Calculations with PBEsol in VASP gave the volume per atom, Fermi velocity and density of 11 crystals of space group R-3m, which the table reports.

```json
[
  {"crystal": "TiCuO2", "volume per atom (Å³)": 11.0, "mean Fermi velocity (×10⁵ m/s)": 3.0, "density (g/cm³)": 5.4},
  {"crystal": "BaGaAg2", "volume per atom (Å³)": 25.7, "mean Fermi velocity (×10⁵ m/s)": 5.6, "density (g/cm³)": 6.8},
  {"crystal": "Co2PF", "volume per atom (Å³)": 10.1, "mean Fermi velocity (×10⁵ m/s)": 2.6, "density (g/cm³)": 6.9},
  {"crystal": "ZnPdO2", "volume per atom (Å³)": 11.4, "mean Fermi velocity (×10⁵ m/s)": 3.8, "density (g/cm³)": 7.4},
  {"crystal": "Zr2NO", "volume per atom (Å³)": 11.8, "mean Fermi velocity (×10⁵ m/s)": 7.2, "density (g/cm³)": 7.5},
  {"crystal": "TiPbN2", "volume per atom (Å³)": 12.8, "mean Fermi velocity (×10⁵ m/s)": 3.2, "density (g/cm³)": 9.2},
  {"crystal": "CoNi3", "volume per atom (Å³)": 10.4, "mean Fermi velocity (×10⁵ m/s)": 2.9, "density (g/cm³)": 9.4},
  {"crystal": "Hg2AsI", "volume per atom (Å³)": 26.5, "mean Fermi velocity (×10⁵ m/s)": 5.9, "density (g/cm³)": 9.4},
  {"crystal": "LuNbC2", "volume per atom (Å³)": 12.3, "mean Fermi velocity (×10⁵ m/s)": 5.3, "density (g/cm³)": 9.9},
  {"crystal": "Lu2BiSb", "volume per atom (Å³)": 27.9, "mean Fermi velocity (×10⁵ m/s)": 7.5, "density (g/cm³)": 10.1},
  {"crystal": "HfW", "volume per atom (Å³)": 18.2, "mean Fermi velocity (×10⁵ m/s)": 4.8, "density (g/cm³)": 16.5}
]
```

In the table, the Fermi velocity of Lu2BiSb (7.5 ×10⁵ m/s) is the highest, and that of Co2PF (2.6 ×10⁵ m/s) the lowest. In most cases, a higher Fermi velocity goes with a larger volume per atom. Compared with HfW, Zr2NO has a higher Fermi velocity (7.2 ×10⁵ m/s against 4.8 ×10⁵ m/s) but a volume per atom that is smaller (11.8 Å³ against 18.2 Å³). This pair runs against the tendency.